For this entry we calculated the effective electron mass and minimum direct gap of 9 crystals of space group R3m, using AM05 as implemented in VASP. The crystal structures were relaxed beforehand with PBEsol, not with the method used for these values.

```
crystal     electron mass (mₑ)  minimum direct gap (eV)
SiC                       0.48                     3.04
TiSnPb2O6                 0.87                     2.70
ScZnAlO4                  0.32                     2.58
Al2AsP                    0.32                     2.19
ScZnInO4                  0.27                     1.92
ScZnGaO4                  0.26                     1.82
Ga3In2P5                  0.12                     0.85
Ga4InAs2P3                0.07                     0.82
Zn5Te3S2                  0.12                     0.38
```

No crystal in the table has an effective electron mass above that of TiSnPb2O6 (0.87 mₑ) or below that of Ga4InAs2P3 (0.07 mₑ). Crystals with a larger minimum direct gap tend to have a larger effective electron mass as well, though this is a tendency and not a strict rule. Take SiC (minimum direct gap 3.04 eV, effective electron mass 0.48 mₑ) and TiSnPb2O6 (minimum direct gap 2.70 eV, effective electron mass 0.87 mₑ). The first has the larger minimum direct gap, but its effective electron mass is smaller, which goes against the trend. If we take only the 3 crystals that contain gallium, the effective electron mass averages 0.15 mₑ. Over the remaining crystals it averages 0.40 mₑ.